## Data for crystals that contain tellurium: effective electron mass and band gap

I used VASP 6.6.1 with EV93 to calculate the effective electron mass and band gap of 9 crystals that contain tellurium. The table collects the results. I had relaxed the crystal structures with r2SCAN before these calculations. No calculation was needed for the mean atomic mass, since the formula fixes it.

| crystal | structure | electron mass (mₑ) | mean atomic mass (u) | band gap (eV) |
|---|---|---|---|---|
| Cd4HgTe3Se2 | R3m | 0.073 | 119 | 0.5 |
| ZnCd4Te3Se2 | R3m | 0.115 | 106 | 0.9 |
| MgCd4Te3Se2 | R3m | 0.133 | 101 | 0.9 |
| MgHgTe2 | I-42d | 0.134 | 120 | 1.2 |
| InTlTeS4 | I-4 | 0.586 | 82 | 1.4 |
| Zn2AlCuTe4 | I-42m | 0.137 | 91 | 1.6 |
| MgZnAlCuTe4 | I-4 | 0.168 | 86 | 1.8 |
| Mg2AlCuTe4 | I-42m | 0.198 | 81 | 1.9 |
| In2TeS4 | I4/m | 0.375 | 69 | 1.9 |

The effective electron mass of InTlTeS4, 0.586 mₑ, is the largest in the table, and that of Cd4HgTe3Se2, 0.073 mₑ, is the smallest. As a rule, the effective electron mass falls as the mean atomic mass rises in this table, though not in every case.

The tendency does not hold for MgHgTe2 and ZnCd4Te3Se2. The mean atomic mass of MgHgTe2 is higher (120 u against 106 u), but its effective electron mass (0.134 mₑ) is larger than that of ZnCd4Te3Se2 (0.115 mₑ). I would point to InTlTeS4 and Mg2AlCuTe4, whose mean atomic mass is 82 u and 81 u, nearly the same, while the effective electron mass is 0.586 mₑ for InTlTeS4 and 0.198 mₑ for Mg2AlCuTe4. I split the table into the 3 crystals that contain selenium and the others. The mean effective electron mass is 0.107 mₑ for the first group and 0.266 mₑ for the second.